How films with (11-20) faces that contain tellurium compare: surface energy, minimum direct gap, ionisation energy and electron affinity

The unnamed code was used to compute the surface energy, minimum direct gap, ionisation energy and electron affinity of 14 films with (11-20) faces that contain tellurium with PBEsol. The table collects the results.

| crystal | crystal structure | film | surface energy (J/m²) | minimum direct gap (eV) | ionisation energy (eV) | electron affinity (eV) |
|---|---|---|---|---|---|---|
| CdTe(11-20) | wurtzite | 6.9 Å | 0.254 | 1.85 | 5.48 | 3.6 |
| Hg2TeSe(11-20) | P3m1 | 4.5 Å | 0.114 | 1.50 | 5.28 | 3.8 |
| Mg2CdHgTe4(11-20) | P3m1 | 11.4 Å | 0.258 | 1.43 | 5.36 | 3.9 |
| MgZnHgTe3(11-20) | P3m1 | 9.0 Å | 0.253 | 1.42 | 5.29 | 3.9 |
| MgHgTe2(11-20) | R3m | 9.2 Å | 0.259 | 1.31 | 5.38 | 4.1 |
| ZnInAsTe(11-20) | R3m | 8.6 Å | 0.439 | 1.08 | 5.05 | 4.0 |
| TlBiTe2(11-20) | R-3m | 4.5 Å | 0.271 | 1.04 | 4.71 | 3.8 |
| PbTe(11-20) | NiAs type | 9.0 Å | 0.316 | 0.97 | 4.50 | 3.9 |
| CdHgTeS(11-20) | R3m | 8.7 Å | 0.171 | 0.92 | 5.37 | 4.5 |
| Pb5Te3Se2(11-20) | R-3m | 8.9 Å | 0.334 | 0.90 | 4.74 | 3.9 |
| CdPb3Te4(11-20) | R-3m | 11.2 Å | 0.378 | 0.69 | 4.72 | 4.1 |
| ZnTe(11-20) | P6_422 | 9.2 Å | 0.404 | 0.59 | 4.66 | 4.2 |
| Al2TeC(11-20) | R3m | 9.1 Å | 0.526 | 0.58 | 4.45 | 4.0 |
| AlAuTe2(11-20) | P3m1 | 6.6 Å | 0.107 | 0.47 | 5.16 | 4.7 |

CdTe(11-20) has the highest ionisation energy in the table, at 5.48 eV. Al2TeC(11-20) has the lowest, at 4.45 eV. Crystals with a higher surface energy mostly have a lower ionisation energy. The rule is not strict, though.

Not every crystal fits. MgHgTe2(11-20) has a higher surface energy than AlAuTe2(11-20), 0.259 J/m² against 0.107 J/m². Yet its ionisation energy is higher, 5.38 eV against 5.16 eV. A further case involves ZnInAsTe(11-20) and PbTe(11-20). With a surface energy of 0.439 J/m², ZnInAsTe(11-20) is ahead of PbTe(11-20), which has 0.316 J/m². But the ionisation energy of ZnInAsTe(11-20) comes to 5.05 eV, and that of PbTe(11-20) to 4.50 eV. So the ionisation energy of ZnInAsTe(11-20) is higher. Split the table in two. The 5 crystals that contain mercury average 5.34 eV in ionisation energy, the rest 4.83 eV.